For 17 films with (100) faces that contain antimony, the table gives the surface energy and mean nearest-neighbour distance, all calculated in UPET 0.3.1 at the PET-OMAD-S level.

| crystal | crystal structure | film | surface energy (J/m²) | mean nearest-neighbour distance (Å) |
|---|---|---|---|---|
| TaNbSb2(100) | Imm2 | 7.4 Å | 1.817 | 2.7545 |
| ZnSb2O6(100) | P4_2/mnm | 9.4 Å | 1.163 | 1.9712 |
| LaAgSb2(100) | P4/nmm | 6.6 Å | 0.818 | 2.9418 |
| LaCuSb2(100) | P4/nmm | 6.6 Å | 0.765 | 2.8288 |
| LaPd2Sb2(100) | P4/nmm | 7.0 Å | 0.764 | 2.7430 |
| LaSbTe(100) | P4/nmm | 6.6 Å | 0.755 | 3.1261 |
| Ga6Sb2AsP3(100) | C2 | 18.4 Å | 0.595 | 2.4123 |
| Al2Ga3Sb5(100) | Imm2 | 4.3 Å | 0.495 | 2.6094 |
| In5Sb2P3(100) | I-4m2 | 4.3 Å | 0.467 | 2.5586 |
| AlIn2Sb3(100) | I-4m2 | 4.6 Å | 0.426 | 2.7150 |
| NaZnSb(100) | P4/nmm | 4.5 Å | 0.391 | 2.7680 |
| SnSb(100) | Pmna | 12.0 Å | 0.334 | 2.9523 |
| NaAg2SbS4(100) | I-42m | 12.1 Å | 0.307 | 2.4270 |
| SbSe3(100) | P4/mmm | 5.8 Å | 0.271 | 2.4701 |
| GaSb(100) | I-4m2 | 5.4 Å | 0.271 | 2.8435 |
| CdSb2(100) | Pna2_1 | 17.0 Å | 0.244 | 2.7869 |
| KAgSb2S4(100) | C2 | 13.6 Å | 0.105 | 2.5297 |

The surface energy doesn't follow the mean nearest-neighbour distance in any obvious pattern across this table. With a mean nearest-neighbour distance of 2.7545 Å for TaNbSb2(100) and 2.7869 Å for CdSb2(100), the two are almost level, yet their values of surface energy differ clearly, at 1.817 J/m² and 0.244 J/m².